# Calculated density of states near the Fermi level and Fermi velocity of crystals that contain copper

For 11 crystals that contain copper, the density of states near the Fermi level and Fermi velocity were calculated with PBE using FLEUR. The results are given below. Keep in mind where the structures come from. They were relaxed earlier with PBEsol. The mean atomic mass is listed for reference. It was not computed. It is fixed by the formula.

```
crystal   structure  mean atomic mass (u)  DOS within 0.2 eV of the Fermi level (states/eV per atom)  mean Fermi velocity (×10⁵ m/s)
Cu3Sn    Cu3Au type                  77.3                                                        0.3                           10.97
InCu      CsCl type                  89.2                                                        0.4                           10.79
AlCuAg         P3m1                  66.1                                                        0.3                            9.23
Cu2Pt     CdI2 type                 107.4                                                        0.3                            8.43
Cu3Pt        P4/mmm                  96.4                                                        0.3                            8.04
MnGa2Cu      P4/mmm                  64.5                                                        0.4                            5.12
CuSe       wurtzite                  71.3                                                        0.7                            4.94
CoCuPt         P3m1                 105.9                                                        0.9                            3.74
CoCu2Pt        P4mm                  95.3                                                        0.7                            3.66
HfCu           R-3m                 121.0                                                        1.1                            3.30
CuRuMo2        P4mm                  89.1                                                        1.0                            2.61
```

In this set, Cu3Sn has the highest Fermi velocity: 10.97 ×10⁵ m/s. CuRuMo2 lies at the other end, with 2.61 ×10⁵ m/s. Now compare Fermi velocity and density of states near the Fermi level. Crystals with a higher Fermi velocity mostly have a lower density of states near the Fermi level. This is a tendency, not a strict rule. Not every pair follows the trend. For InCu the Fermi velocity is 10.79 ×10⁵ m/s and the density of states near the Fermi level is 0.4 states/eV per atom. For Cu3Pt they are 8.04 ×10⁵ m/s and 0.3 states/eV per atom. So InCu has the higher Fermi velocity, but its density of states near the Fermi level is higher.